## Calculated mean nearest-neighbour distance, band gap and density of crystals that contain zinc

So far, 8 crystals that contain zinc have been calculated with PBEsol in VASP 6.6.1, and their mean nearest-neighbour distance, band gap and density are listed in the table.

| crystal | mean nearest-neighbour distance (Å) | band gap (eV) | density (g/cm³) |
|---|---|---|---|
| Zn7Ag (P-6m2) | 2.6952 | 0.000 | 8.2 |
| Zn2GaCuSe4 (R3m) | 2.4073 | 0.000 | 5.4 |
| Cs6ZnCuCl10 (I-42m) | 2.7762 | 0.000 | 3.6 |
| Ca3ZnS4 (Pm-3m) | 2.7593 | 0.000 | 3.1 |
| La2Zn6Ge3 (P-62m) | 2.6239 | 0.000 | 7.2 |
| Zn3GaAs2P (P-6m2) | 2.4455 | 0.000 | 5.4 |
| MgZn3O4 (Pc) | 1.9684 | 1.275 | 5.0 |
| ZnHgSiS4 (I-4) | 2.2308 | 1.648 | 4.7 |

For mean nearest-neighbour distance, the range runs from 1.9684 Å for MgZn3O4 up to 2.7762 Å for Cs6ZnCuCl10. Crystals with a larger mean nearest-neighbour distance mostly have a smaller band gap, though not in every case. The trend does not hold for ZnHgSiS4 and MgZn3O4. Although ZnHgSiS4 has the larger mean nearest-neighbour distance (2.2308 Å against 1.9684 Å), its band gap is larger: 1.648 eV against 1.275 eV.

Measured band gaps are usually larger than those calculated with PBEsol.